Crystals with the cubic perovskite structure: minimum direct gap, density and lattice parameter a

The following 14 crystals with the cubic perovskite structure were calculated with WC in SIESTA, and the table reports their minimum direct gap, density and lattice parameter a.

```
crystal	minimum direct gap (eV)	density (g/cm³)	a (Å)
CaSiO3	4.75	4.18	3.59
LiMgF3	6.42	2.48	3.89
PbTiO3	1.59	8.28	3.93
SnPbO3	1.80	8.98	4.10
HfPbO3	2.38	10.33	4.12
SrZrO3	3.54	5.33	4.14
CsHgF3	3.04	6.97	4.53
CsSnF3	1.35	4.96	4.69
CsPbF3	2.76	5.82	4.84
CsSnCl3	0.54	3.55	5.51
CsSnBr3	0.20	4.27	5.76
KSnI3	0.18	3.79	6.18
RbSnI3	0.20	4.10	6.19
CsSnI3	0.22	4.41	6.20
```

Of all entries, CsSnI3 shows the largest lattice parameter a (6.20 Å). At the other end stands CaSiO3, with 3.59 Å. There is a general tendency for the minimum direct gap to decrease as the lattice parameter a increases, with some departures from it. One departure concerns CsHgF3 and PbTiO3. The lattice parameter a is 4.53 Å for CsHgF3 and 3.93 Å for PbTiO3, while the minimum direct gap is 3.04 eV and 1.59 eV respectively, so the minimum direct gap of CsHgF3 is larger despite the larger lattice parameter a. Replacing one element by the next one down its group raises the lattice parameter a at each step: CsSnF3 4.69 Å, CsSnCl3 5.51 Å, CsSnBr3 5.76 Å, CsSnI3 6.20 Å. A mean lattice parameter a of 6.19 Å is found for the 3 crystals that contain iodine, against 4.46 Å for all other entries.